We calculated maximum atomic spin moment and minimum direct gap for 8 crystals that contain manganese. The method was PBE, and the program was Quantum ESPRESSO 7.5. All structures come from an earlier relaxation with PBEsol. The formula of each crystal fixes its mean atomic mass. The calculations play no part in it.

```
crystal  structure  mean atomic mass (u)  max. spin moment of an atom (μB)  minimum direct gap (eV)
MnCr2O4     I4_1md                 31.85                             3.728                    1.268
CaMnO3         R-3                 28.60                             2.373                    1.726
MgMnO3         R-3                 25.45                             2.379                    1.965
MnZnO3      I4/mcm                 33.66                             2.095                    0.315
MgMnO3      I4/mcm                 25.45                             2.183                    0.491
ZrMnO3         R-3                 38.83                             4.017                    2.043
MnF2        rutile                 30.98                             4.155                    2.420
SrMnO3      I4/mcm                 38.11                             2.222                    0.533
```

As a tendency, a larger maximum atomic spin moment goes with a larger minimum direct gap. The tendency does not hold for MnCr2O4 and CaMnO3. MnCr2O4 has a larger maximum atomic spin moment (3.728 μB vs. 2.373 μB). Its minimum direct gap is nonetheless smaller (1.268 eV vs. 1.726 eV).